Results for crystals of space group P-3m1 that contain sulfur, elastic constant C12, shear modulus and elastic constant C11

The table lists the elastic constant C12, shear modulus and elastic constant C11 of 11 crystals of space group P-3m1 that contain sulfur. All values were calculated with PBEsol in the unnamed code.

| crystal | C12 (GPa) | shear modulus (GPa) | C11 (GPa) |
|---|---|---|---|
| K3NaS2O8 | 25 | 20.6 | 65 |
| Sm2TeS2 | 48 | 19.9 | 78 |
| La2TeS2 | 53 | 24.7 | 90 |
| Sr2MgS3 | 40 | 33.6 | 97 |
| Sn3SeS2 | 30 | 30.5 | 98 |
| MgPb2S3 | 42 | 32.6 | 100 |
| Hg2SnS3 | 62 | 21.8 | 107 |
| Cd2SnS3 | 55 | 30.9 | 116 |
| Zn2SnS3 | 64 | 34.2 | 122 |
| Y3Sb2S | 38 | 43.9 | 125 |
| Lu3Sb2S | 37 | 46.6 | 129 |

Crystals with a higher elastic constant C11 mostly have a higher shear modulus as well. This is a tendency, not a strict rule. Hg2SnS3 is an exception. Its elastic constant C11 is higher than that of Sr2MgS3 (107 GPa against 97 GPa). Yet its shear modulus, 21.8 GPa, is lower than that of Sr2MgS3, 33.6 GPa.